The formation energy and band gap of 11 crystals that contain oxygen are listed below. They were computed with Quantum ESPRESSO 7.5, using PBE.

```
crystal              formation energy (eV/atom)  band gap (eV)
TiCoO3 (R-3)                              -2.08           0.00
Ba3Ti2TaO9 (P4/mmm)                       -3.05           0.00
Ca2HfRuO6 (C2/m)                          -2.54           0.00
WSi2GeO8 (Pm)                             -2.10           0.00
WMoO6 (Cmcm)                              -2.03           0.24
Sr2HfPbO6 (P4/m)                          -2.51           1.33
In3BiO6 (R3)                              -1.38           1.74
HfTiO4 (Pmmm)                             -3.19           1.89
Ba3Hf2SnO9 (P4/mmm)                       -2.97           2.36
Sc2ZnO4 (R3m)                             -2.84           2.83
Si3SnO8 (Immm)                            -2.24           3.07
```

The formation energy does not follow the band gap in any clear way in this table.

Whether each crystal can be made is not settled by such calculations. Some of them exist only on paper.